We compute the mean nearest-neighbour distance, band gap and density of 7 crystals of space group R-3 that contain tin with rev-vdW-DF2, using VASP 6.6.1, and collect the results in the table.

```
crystal,mean nearest-neighbour distance (Å),band gap (eV),density (g/cm³)
Sn2O3,2.1053,2.44,5.495
MgSnO3,2.0549,2.67,5.526
VSn2Se6,2.5616,0.00,5.880
MoSn2Se6,2.5989,0.00,6.099
ZnSnO3,2.0429,1.36,6.603
CdSnO3,2.1065,1.00,6.973
Ni5AuSn6,2.5671,0.00,9.178
```

- Averaged over the 4 crystals that contain oxygen, the band gap comes to 1.87 eV, against 0.00 eV for the rest.
- Crystals with a larger band gap mostly have a smaller mean nearest-neighbour distance.
- Sn2O3 and ZnSnO3 run against this tendency: Sn2O3 has the larger band gap of the two (2.44 eV against 1.36 eV), yet its mean nearest-neighbour distance, 2.1053 Å, is larger than that of ZnSnO3, 2.0429 Å.